# Point defects in crystals that contain oxygen: change in volume per atom, distance to the site's neighbours and maximum gap near the Fermi level

What follows is a table of 7 point defects in crystals that contain oxygen together with their change in volume per atom, distance to the site's neighbours and maximum gap near the Fermi level. The values are not measured but calculated, using PBEsol as implemented in VASP.

```
crystal     crystal structure                                                                defect  change in volume (%)  mean distance to neighbours (Å)  max. gap near the Fermi level (eV)
LaAuO2                   R-3m                                                              14.3% Ni                -1.439                            1.758                                1.22
WO3                    P4/nmm                                            Au-doped, cell of 32 atoms                -0.599                            1.941                                0.26
Lu2O3                   P-3m1  Hf-doped, −1.5% biaxial strain in the (0001) plane, cell of 30 atoms                -0.437                            2.182                                3.81
Gd2SO2                  P-3m1                                                               8.33% N                 0.236                            2.295                                1.76
ScIn2Cu3O6              P-3m1                                            Pb-doped, cell of 36 atoms                 2.216                            2.276                                0.55
Al2O3                    R-3c                                            In-doped, cell of 40 atoms                 2.964                            2.114                                5.13
Ba3Zr2O7               I4/mmm                                                              14.3% As                13.709                            2.822                                1.04
```

Among these crystals the maximum gap near the Fermi level is largest for In-doped Al2O3, at 5.13 eV, and smallest for Au-doped WO3, at 0.26 eV. The maximum gap near the Fermi level and the change in volume per atom of these crystals do not appear to be related in any clear way.